# Calculated Fermi velocity and volume per atom of crystals of space group R-3m

This page gathers Fermi velocity and volume per atom for 9 crystals of space group R-3m. None of these numbers are measured. They come from r2SCAN calculations run in the unnamed code. We list the mean atomic mass for reference. It is obtained from the formula alone.

| crystal | mean Fermi velocity (×10⁵ m/s) | mean atomic mass (u) | volume per atom (Å³) |
|---|---|---|---|
| NiCuO2 | 2.566 | 39 | 10.3 |
| PdRuO2 | 2.916 | 60 | 11.5 |
| InAgSe2 | 3.478 | 95 | 22.6 |
| FePd | 3.944 | 81 | 13.8 |
| InCuSe2 | 4.314 | 84 | 20.2 |
| Ca2N | 5.228 | 31 | 23.9 |
| InAuSe2 | 5.566 | 117 | 22.2 |
| Hf2InC | 6.791 | 121 | 17.6 |
| InSb | 9.759 | 118 | 28.2 |

InSb comes out on top in Fermi velocity, at 9.759 ×10⁵ m/s, while NiCuO2 sits at the bottom with 2.566 ×10⁵ m/s. If you compare pairs of crystals, the one with the larger volume per atom mostly also has the higher Fermi velocity. Not every pair follows this. For InAgSe2 the volume per atom is 22.6 Å³ and the Fermi velocity is 3.478 ×10⁵ m/s. For Hf2InC they are 17.6 Å³ and 6.791 ×10⁵ m/s. So the larger volume per atom here comes with the lower Fermi velocity. Do not expect a monotonic group trend in Fermi velocity here. The series is InCuSe2 4.314 ×10⁵ m/s, InAgSe2 3.478 ×10⁵ m/s, InAuSe2 5.566 ×10⁵ m/s. Averaged over the 5 crystals that contain indium, the Fermi velocity is 5.982 ×10⁵ m/s, compared with 3.663 ×10⁵ m/s for the rest.